Here you will find calculated values of the density of states near the Fermi level and formation energy for 17 crystals that contain copper. The calculations were done with PBE in Quantum ESPRESSO. The mean atomic mass depends only on the formula and is listed for reference, not as a calculated result.

| crystal | structure | DOS within 0.2 eV of the Fermi level (states/eV per atom) | mean atomic mass (u) | formation energy (eV/atom) |
|---|---|---|---|---|
| TaCu | P4/nmm | 0.940 | 122 | 0.1328 |
| Cu2GeBiP | P4mm | 0.337 | 88 | 0.1300 |
| CuAg2Sn | Pmm2 | 0.277 | 99 | 0.0419 |
| CuAg5Sn2 | Pmm2 | 0.289 | 105 | 0.0154 |
| Cu6Pt | C2/m | 0.332 | 82 | -0.0546 |
| V6NiCu | Pm-3 | 1.470 | 53 | -0.0620 |
| Al3InCu2 | Fmm2 | 0.362 | 54 | -0.0655 |
| BaCu | P6_3/mmc | 0.662 | 100 | -0.0791 |
| CuSe2 | Pnnm | 0.499 | 74 | -0.0872 |
| Al3Cu5 | P2/m | 0.236 | 50 | -0.1875 |
| AlNiCu | Cm | 0.506 | 50 | -0.2647 |
| Al2CuPtRu2 | P4mm | 0.587 | 86 | -0.3341 |
| Al2CuRu | P4/mmm | 0.309 | 55 | -0.5038 |
| YCoCuP2 | I-4m2 | 0.344 | 55 | -0.8083 |
| Zn2CdCu2O5 | R3m | 0.603 | 45 | -0.8581 |
| TlCuC2O6 | R-3 | 0.458 | 39 | -1.0285 |
| CuScO2 | P4/mmm | 0.311 | 35 | -1.7782 |

The formation energy ranges from -1.7782 eV/atom for CuScO2 to 0.1328 eV/atom for TaCu. The mean atomic mass and the formation energy tend to go together in this table: a higher mean atomic mass usually comes with a higher formation energy. Compare Al2CuPtRu2 with V6NiCu. Although Al2CuPtRu2 has the higher mean atomic mass (86 u, against 53 u for V6NiCu), its formation energy of -0.3341 eV/atom is lower than the -0.0620 eV/atom of V6NiCu. The 3 crystals that contain oxygen have a mean formation energy of -1.2216 eV/atom, and the others one of -0.1519 eV/atom.